Listed are 14 crystals that contain arsenic with their density, mean nearest-neighbour distance and band gap, as calculated in CP2K with revPBE+D3(BJ). The mean atomic mass needed no calculation beyond the formula.

\begin{tabular}{lrrrrr}
\hline
crystal & structure & density (g/cm³) & mean nearest-neighbour distance (Å) & mean atomic mass (u) & band gap (eV) \\
\hline
Al6GaSb2As5 & R3m & 4.20 & 2.4648 & 60.70 & 0.45 \\
Al2InAsN2 & P3m1 & 5.17 & 2.0308 & 45.29 & 0.00 \\
Ga2In2SbAs2P & Pmm2 & 5.35 & 2.5008 & 83.96 & 0.00 \\
GaInSbAs & Pmm2 & 5.57 & 2.5823 & 95.31 & 0.00 \\
Ga3AlAs4 & Amm2 & 4.92 & 2.4421 & 66.98 & 0.83 \\
SiPbAs2 & R3m & 5.85 & 2.4429 & 96.28 & 0.00 \\
AlB2AsN2 & Cm & 2.80 & 1.6205 & 25.26 & 0.00 \\
Mg2As2O7 & C2/m & 3.84 & 1.7769 & 28.22 & 3.06 \\
AlGa3As2N2 & Fmm2 & 5.29 & 2.0986 & 51.75 & 0.00 \\
Al6As2PN3 & Cm & 3.61 & 2.0168 & 32.06 & 0.29 \\
Cd2As2O7 & C2/m & 5.18 & 1.8105 & 44.24 & 1.61 \\
InBAs2 & R3m & 5.61 & 2.2208 & 68.87 & 0.00 \\
BAs & wurtzite & 5.37 & 2.0448 & 42.87 & 1.18 \\
As2S3 & C2/m & 4.22 & 2.3931 & 49.20 & 0.61 \\
\hline
\end{tabular}

A tendency showed between mean nearest-neighbour distance and mean atomic mass: the two mostly rose together. Against this tendency, Al6GaSb2As5 had a larger mean nearest-neighbour distance than InBAs2 (2.4648 Å and 2.2208 Å) but a lower mean atomic mass (60.70 u and 68.87 u). The mean nearest-neighbour distance ranged from 1.6205 Å for AlB2AsN2 to 2.5823 Å for GaInSbAs. A similar mean nearest-neighbour distance (2.4421 Å for Ga3AlAs4, 2.4429 Å for SiPbAs2) did not mean a similar mean atomic mass, which came out as 66.98 u and 96.28 u.